Crystals of the CsCl type: density of states near the Fermi level and Fermi velocity

For 12 crystals of the CsCl type, the density of states near the Fermi level and Fermi velocity were calculated with PBEsol+SOC using FLEUR, and the results are given below. All structures used here had been relaxed beforehand with PBEsol. The column for mean atomic mass was derived from the chemical formula, not calculated.

| crystal | mean atomic mass (u) | DOS within 0.2 eV of the Fermi level (states/eV per atom) | mean Fermi velocity (×10⁵ m/s) |
|---|---|---|---|
| NbRu | 97 | 1.527 | 3.4 |
| TaRu | 141 | 1.491 | 3.4 |
| HfCu | 121 | 1.449 | 2.6 |
| LaZn | 102 | 1.013 | 4.2 |
| ScRu | 73 | 0.913 | 5.2 |
| InSn | 117 | 0.510 | 13.0 |
| InGe | 94 | 0.485 | 12.2 |
| InPb | 161 | 0.471 | 12.2 |
| MgCu | 44 | 0.298 | 11.6 |
| CdCu | 88 | 0.256 | 13.9 |
| TiRu | 74 | 0.250 | 7.3 |
| ZnCu | 64 | 0.244 | 13.5 |

The calculated Fermi velocity was highest for CdCu (13.9 ×10⁵ m/s) and lowest for HfCu (2.6 ×10⁵ m/s). A higher density of states near the Fermi level generally went together with a lower Fermi velocity. Against this tendency, the Fermi velocity of InSn (13.0 ×10⁵ m/s) was higher than that of TiRu (7.3 ×10⁵ m/s), even though its density of states near the Fermi level was higher (0.510 states/eV per atom against 0.250 states/eV per atom).